For 6 crystals of space group C2/m we tabulate the effective hole mass, refractive index and Debye temperature. These are computed results, obtained with PBEsol using the unnamed code. The column of mean atomic masses needs no calculation, since it comes straight from the formula.

```
crystal,hole mass (mₑ),mean atomic mass (u),long-wavelength refractive index,elastic Debye temperature (K)
Si3GeO8,1.282,23.7,1.923,1018.66
Mg2Nb2O7,1.539,31.5,1.941,411.50
MgZn2C3N6,0.841,22.9,2.107,441.47
Ba5SeS4,0.552,89.4,2.258,243.78
Ca2Mg4Te3S3,0.390,54.7,2.596,304.54
Sc4InN5,0.520,36.5,3.165,754.40
```

Of the crystals listed, Si3GeO8 has the highest Debye temperature (1018.66 K) and Ba5SeS4 the lowest (243.78 K). As a general trend, a crystal with a higher Debye temperature tends to have a lower mean atomic mass.

Compare Si3GeO8 with MgZn2C3N6. The Debye temperature is 1018.66 K for Si3GeO8 and 441.47 K for MgZn2C3N6, so Si3GeO8 has the higher Debye temperature, but its mean atomic mass is higher: 23.7 u against 22.9 u. Averaged over the 3 crystals that contain magnesium, the Debye temperature is 385.84 K. For the remaining crystals it is 672.28 K.